Calculated values of mean nearest-neighbour distance, density and formation energy for 10 crystals that contain silicon are collected in the table. The calculations used PBEsol in VASP. The mean atomic mass needs no calculation of the crystal, since the formula fixes it.

| crystal | structure | mean atomic mass (u) | mean nearest-neighbour distance (Å) | density (g/cm³) | formation energy (eV/atom) |
|---|---|---|---|---|---|
| PdPt2Si | Pmc2_1 | 131 | 2.356 | 14.59 | −0.412 |
| TiPt3Si3Ge | Pm | 99 | 2.447 | 10.66 | −0.621 |
| Pd5Ru2Si2Ge2 | P3m1 | 85 | 2.478 | 9.47 | −0.361 |
| Al2Ru3Si | P-3m1 | 64 | 2.530 | 8.34 | −0.718 |
| Si2Bi2O7 | Fd-3m | 53 | 1.936 | 8.08 | −1.988 |
| Ti2WSi3Ge3 | C2 | 65 | 2.578 | 7.46 | −0.465 |
| ZrHfMo2Si4 | Pmm2 | 72 | 2.600 | 7.41 | −0.391 |
| ZrSi2Ge4SnO16 | Cm | 34 | 1.867 | 5.76 | −2.172 |
| Si7SnC8 | P3m1 | 26 | 1.896 | 3.88 | −0.068 |
| NaAlSi2O6 | C2/c | 20 | 1.722 | 3.30 | −2.856 |

Looking at the density alone, the range runs from 3.30 g/cm³ for NaAlSi2O6 to 14.59 g/cm³ for PdPt2Si. As a rule, a higher mean atomic mass goes with a higher density in this table. ZrHfMo2Si4 runs against this: its mean atomic mass is higher than that of Al2Ru3Si (72 u against 64 u), yet its density, 7.41 g/cm³, is lower than the 8.34 g/cm³ of Al2Ru3Si. In ZrHfMo2Si4 the atoms are heavier than in Al2Ru3Si, yet ZrHfMo2Si4 is less dense. The larger volume per atom accounts for this: 16.1 Å³ for ZrHfMo2Si4 against 12.8 Å³ for Al2Ru3Si, and density is mean atomic mass over volume per atom.